Results for films that contain indium: mean nearest-neighbour distance and electron affinity

In this table you will find 9 films that contain indium. I computed their mean nearest-neighbour distance and electron affinity with WC, running SIESTA.

| crystal | crystal structure | film | mean nearest-neighbour distance (Å) | electron affinity (eV) |
|---|---|---|---|---|
| In2O3(0001) | R-3c | 4.9 Å | 2.052 | 4.48 |
| InBP2(11-20) | R3m | 3.7 Å | 2.065 | 4.17 |
| ScInN2(110) | P4/mmm | 4.6 Å | 2.190 | 3.73 |
| In3As2N(100) | Imm2 | 6.0 Å | 2.321 | 4.30 |
| GaInAsP(11-20) | R3m | 4.0 Å | 2.410 | 3.54 |
| AlInAs2(11-20) | R3m | 4.2 Å | 2.479 | 3.56 |
| In2SbAs(11-20) | R3m | 4.5 Å | 2.672 | 3.56 |
| AgInTe2(11-20) | R3m | 7.0 Å | 2.752 | 4.60 |
| InBi(110) | zinc blende | 12.1 Å | 2.916 | 3.91 |

At one end of the range in electron affinity stands AgInTe2(11-20) with 4.60 eV, at the other GaInAsP(11-20) with 3.54 eV. In this set, the electron affinity and the mean nearest-neighbour distance appear to vary independently of each other.